Crystals of space group Amm2: band gap, maximum zone-centre phonon frequency without LO shift and refractive index

For 8 crystals of space group Amm2, band gap, maximum zone-centre phonon frequency without LO shift and refractive index were calculated with VASP at the PBEsol level, and the results are collected below.

| crystal | band gap (eV) | max. phonon at Γ, no LO shift (cm⁻¹) | long-wavelength refractive index |
|---|---|---|---|
| Al2Ga2AsP3 | 1.23 | 428.02 | 3.15 |
| SrTiO3 | 1.88 | 543.45 | 2.50 |
| BaTiO3 | 2.10 | 519.60 | 2.46 |
| CaTiO3 | 2.22 | 635.89 | 2.40 |
| K5PS4Cl2 | 2.79 | 530.45 | 1.72 |
| AlB3N4 | 3.06 | 1070.19 | 2.18 |
| SrHfO3 | 3.71 | 597.27 | 2.10 |
| HfGeO4 | 4.47 | 991.88 | 1.55 |

At 3.15, the refractive index of Al2Ga2AsP3 is the highest in the set, while HfGeO4 comes lowest with 1.55. Crystals with a larger band gap mostly have a lower refractive index, though not in every case. The trend does not hold for AlB3N4 and K5PS4Cl2. Although AlB3N4 has the larger band gap (3.06 eV against 2.79 eV), its refractive index is higher: 2.18 against 1.72. Going down the group in CaTiO3 2.40, SrTiO3 2.50, BaTiO3 2.46, the refractive index does not change in one direction only.

As is usual for PBEsol, the band gaps here are likely smaller than measured ones.